Computed layer spacing, mean nearest-neighbour distance and energy above the bulk for sheets that contain antimony

I computed the layer spacing, mean nearest-neighbour distance and energy above the bulk for 9 sheets that contain antimony with MACE-MPA-0+D3(BJ), using MACE, and collect the results in the following table.

| crystal | form | layer spacing (Å) | mean nearest-neighbour distance (Å) | energy above the bulk (J/m²) |
|---|---|---|---|---|
| Bi2Sb2Te5S | 3 layers | 10.034 | 2.94 | 0.42 |
| Bi3Sb3Te5Se4 | 2 layers | 9.948 | 2.96 | 0.42 |
| BiSb3Te4Se2 | 3 layers | 9.873 | 2.99 | 0.44 |
| Sb4AsTe4Br | 2 layers | 9.859 | 2.91 | 0.43 |
| Bi2Sb2Te3Se3 | 3 layers | 9.791 | 2.92 | 0.44 |
| Bi2Sb2Te4SeS | 2 layers | 9.747 | 2.94 | 0.44 |
| Sb4Te3S3 | 3 layers | 9.458 | 2.80 | 0.44 |
| BiSb3Se6 | 2 layers | 9.376 | 2.83 | 0.36 |
| BiSbS3 | 2 layers | 9.004 | 2.57 | 0.29 |

In most cases, the crystal with the larger layer spacing also has the larger mean nearest-neighbour distance. Not every pair follows this. For Bi2Sb2Te5S the layer spacing is 10.034 Å and for BiSb3Te4Se2 it is 9.873 Å, so Bi2Sb2Te5S has the larger layer spacing, yet the mean nearest-neighbour distance of Bi2Sb2Te5S, 2.94 Å, is smaller than that of BiSb3Te4Se2, 2.99 Å. The same happens for Sb4AsTe4Br and Bi2Sb2Te4SeS. Of the two, Sb4AsTe4Br has the larger layer spacing (9.859 Å, compared with 9.747 Å for Bi2Sb2Te4SeS), and still its mean nearest-neighbour distance, 2.91 Å, is smaller than the 2.94 Å I get for Bi2Sb2Te4SeS. I find the largest mean nearest-neighbour distance for BiSb3Te4Se2 (2.99 Å) and the smallest for BiSbS3 (2.57 Å).